## Computed electron affinity, minimum direct gap and ionisation energy of selected films with (110) faces

For 8 films with (110) faces, the electron affinity, minimum direct gap and ionisation energy were calculated in VASP with LAK. The results are tabulated here. All structures had been relaxed with PBEsol prior to the calculations.

| crystal | crystal structure | film | electron affinity (eV) | minimum direct gap (eV) | ionisation energy (eV) |
|---|---|---|---|---|---|
| LiI(110) | rock salt | 4.2 Å | 1.966 | 4.265 | 6.2 |
| BN(110) | zinc blende | 7.6 Å | 3.539 | 3.987 | 6.9 |
| Na2PS3(110) | C2/m | 11.1 Å | 1.827 | 3.845 | 5.3 |
| LiH(110) | rock salt | 9.9 Å | 0.881 | 3.784 | 4.6 |
| Ta2O5(110) | Cmmm | 11.1 Å | 3.752 | 3.431 | 6.8 |
| BeTe(110) | zinc blende | 9.9 Å | 3.300 | 2.791 | 5.4 |
| TiC(110) | zinc blende | 11.6 Å | 3.295 | 0.602 | 3.7 |
| PbSnS2(110) | P4/mmm | 8.8 Å | 3.204 | 0.441 | 3.6 |

- The largest minimum direct gap belongs to LiI(110), at 4.265 eV. The smallest minimum direct gap belongs to PbSnS2(110), at 0.441 eV.
- In most cases, the ionisation energy is higher where the minimum direct gap is larger.
- Na2PS3(110) has a larger minimum direct gap than Ta2O5(110) (3.845 eV against 3.431 eV). Its ionisation energy is nevertheless lower: 5.3 eV against 6.8 eV.